The table below lists the effective electron mass, elastic constant C44 and effective hole mass of 8 crystals of space group Fm-3m, all calculated with PBE in VASP.

```
crystal     electron mass (mₑ)  C44 (GPa)  hole mass (mₑ)
Ba2TaBiO6                  0.7         34            0.37
Cs2AgAsCl6                 0.3         11            0.45
Cs2KScH6                   0.8         12            1.17
Ba2TiPbO6                  0.4         77            1.17
Ba2BiSbO6                  0.3         46            0.70
Cs2AgSbBr6                 0.3          7            0.38
BaSrTi2O6                  0.6        116            1.14
Rb2KScH6                   0.8         11            1.63
```

The elastic constant C44 does not follow the effective hole mass in any recognisable way here.